# Calculated density and volume per atom of crystals that contain sodium

Calculated density and volume per atom are given for 12 crystals that contain sodium. The calculations used PET-MAD-S 1.6 and were run in UPET 0.3.1. Mean atomic masses in the table are derived from the formulae, not from the calculations.

| crystal | structure | density (g/cm³) | mean atomic mass (u) | volume per atom (Å³) |
|---|---|---|---|---|
| Rb2NaSbCl6 | Fm-3m | 2.89 | 53 | 30.40 |
| NaBi3 | P6_3/mmc | 8.98 | 162 | 30.03 |
| BaNaIn3P4 | P-43m | 4.00 | 70 | 29.03 |
| NaTl | P4/mmm | 6.99 | 114 | 27.01 |
| Na3YCl6 | R-3 | 2.32 | 37 | 26.53 |
| NaLiSn4Cl10 | I422 | 3.39 | 54 | 26.27 |
| Na4Br3Cl | Pm-3m | 3.01 | 46 | 25.29 |
| NaAgCl2 | P3m1 | 3.84 | 50 | 21.82 |
| NaLaZn2Ag2 | Cm | 6.50 | 85 | 21.63 |
| NaSi | CsCl type | 2.08 | 26 | 20.35 |
| Na3ClO | Pm-3m | 2.25 | 24 | 17.74 |
| NaScF4 | R-3m | 3.31 | 24 | 12.03 |

The mean atomic mass and the volume per atom broadly rise together: a higher mean atomic mass usually comes with a larger volume per atom. NaLaZn2Ag2 and Na3YCl6 do not follow this tendency. NaLaZn2Ag2 has the higher mean atomic mass (85 u against 37 u), but its volume per atom (21.63 Å³) is smaller than that of Na3YCl6 (26.53 Å³). Rb2NaSbCl6 has the largest volume per atom in this set (30.40 Å³). The smallest value is that of NaScF4 (12.03 Å³).